Elastic constant C44 and maximum zone-centre phonon frequency without LO shift of crystals of space group P-4m2

Let's look at 12 crystals of space group P-4m2. We use SevenNet with SevenNet-0 to calculate their elastic constant C44 and maximum zone-centre phonon frequency without LO shift, and the table sums them up.

<table>
<tr><th>crystal</th><th>C44 (GPa)</th><th>max. phonon at Γ, no LO shift (cm⁻¹)</th></tr>
<tr><td>Th2BiPTe2</td><td>19.15</td><td>187</td></tr>
<tr><td>TiAl2Co2Ni</td><td>77.45</td><td>493</td></tr>
<tr><td>Si7Sn</td><td>43.04</td><td>420</td></tr>
<tr><td>SiGe3</td><td>24.42</td><td>321</td></tr>
<tr><td>La2Ti3AuSi4</td><td>37.75</td><td>354</td></tr>
<tr><td>Si7C</td><td>56.07</td><td>585</td></tr>
<tr><td>Al2WMo5</td><td>73.87</td><td>305</td></tr>
<tr><td>Hf3WO8</td><td>14.77</td><td>613</td></tr>
<tr><td>HfNbO4</td><td>15.65</td><td>553</td></tr>
<tr><td>MgScGaC2</td><td>40.02</td><td>516</td></tr>
<tr><td>La2MnCoSi2</td><td>20.06</td><td>364</td></tr>
<tr><td>La2FeMoSi2</td><td>22.60</td><td>366</td></tr>
</table>

TiAl2Co2Ni has the highest elastic constant C44 in the table, 77.45 GPa, and Hf3WO8 has the lowest, 14.77 GPa. Knowing the elastic constant C44 of a crystal here tells us little about its maximum zone-centre phonon frequency without LO shift.

Whether all of these crystals can be made is something these calculations do not show. A few exist only on paper.